### Table of distance to the site's neighbours and density of states near the Fermi level for cadmium-doped crystals

The table covers 9 cadmium-doped crystals. Their distance to the site's neighbours and density of states near the Fermi level were not measured but calculated, using PBEsol as implemented in VASP.

| crystal | crystal structure | defect | mean distance to neighbours (Å) | DOS within 0.4 eV of the Fermi level (states/eV per atom) |
|---|---|---|---|---|
| Cu3Sn | P6_3/mmc | Cd-doped, cell of 24 atoms | 2.72 | 0.29 |
| LiZn | Fd-3m | Cd-doped, cell of 32 atoms | 2.73 | 0.32 |
| Zr3Ag | P4/mmm | Cd-doped, −1% biaxial strain in the (001) plane, cell of 32 atoms | 3.08 | 1.19 |
| CsBi2 | cubic Laves | Cd-doped, cell of 24 atoms | 3.38 | 0.44 |
| LaMg2 | cubic Laves | Cd-doped, cell of 24 atoms | 3.03 | 0.97 |
| Ga4Sb3P | P-43m | Cd-doped, cell of 32 atoms | 2.69 | 0.20 |
| Ag2F | CdI2 type | Cd-doped, cell of 27 atoms | 2.31 | 0.14 |
| Al2Pt | antifluorite | Cd-doped, cell of 24 atoms | 2.67 | 0.39 |
| MgCuSb | half-Heusler | Cd-doped, cell of 24 atoms | 2.84 | 0.16 |

Of all entries, Cd-doped CsBi2 had the largest distance to the site's neighbours, at 3.38 Å, and Cd-doped Ag2F the smallest, at 2.31 Å. A higher density of states near the Fermi level tended to go with a larger distance to the site's neighbours in this table. Cd-doped Al2Pt and Cd-doped MgCuSb did not fit this. The density of states near the Fermi level of Cd-doped Al2Pt was higher (0.39 states/eV per atom against 0.16 states/eV per atom), but its distance to the site's neighbours, 2.67 Å, was smaller than the 2.84 Å of Cd-doped MgCuSb.